This table gives the minimum direct gaps of 12 crystals that contain silicon. The values come from r2SCAN+rVV10 calculations run in VASP. Before these calculations, all structures were relaxed with PBEsol. The mean atomic mass is not a result of the calculations. It follows from the formula.

| crystal | structure | minimum direct gap (eV) | mean atomic mass (u) |
|---|---|---|---|
| Al2SiO5 | Pnnm | 5.44 | 20 |
| SiC | P6_3mc | 3.76 | 20 |
| SiGe3O8 | P2/m | 2.95 | 31 |
| SnSiO4 | P-42_1m | 2.71 | 35 |
| Si3Ge3N8 | Imm2 | 2.64 | 30 |
| Zr2HfSiO8 | Pmm2 | 2.42 | 43 |
| TiSi4C5 | R3m | 1.67 | 22 |
| ZrSiC2 | R3m | 1.27 | 36 |
| SiGe | Cm | 0.98 | 50 |
| Si2Ge | C2/m | 0.81 | 43 |
| SiGe | wurtzite | 0.78 | 50 |
| Si3Ge4Sn | P-43m | 0.48 | 62 |

The minimum direct gap ranges from 0.48 eV for Si3Ge4Sn to 5.44 eV for Al2SiO5. In most cases, the crystal with the larger minimum direct gap has the lower mean atomic mass. Some pairs break this pattern.

SnSiO4 and TiSi4C5 go against this tendency. SnSiO4 has the larger minimum direct gap of the two (2.71 eV against 1.67 eV). Yet its mean atomic mass is higher (35 u against 22 u). The 4 crystals that contain oxygen have a mean minimum direct gap of 3.38 eV. The other crystals have a mean of 1.55 eV.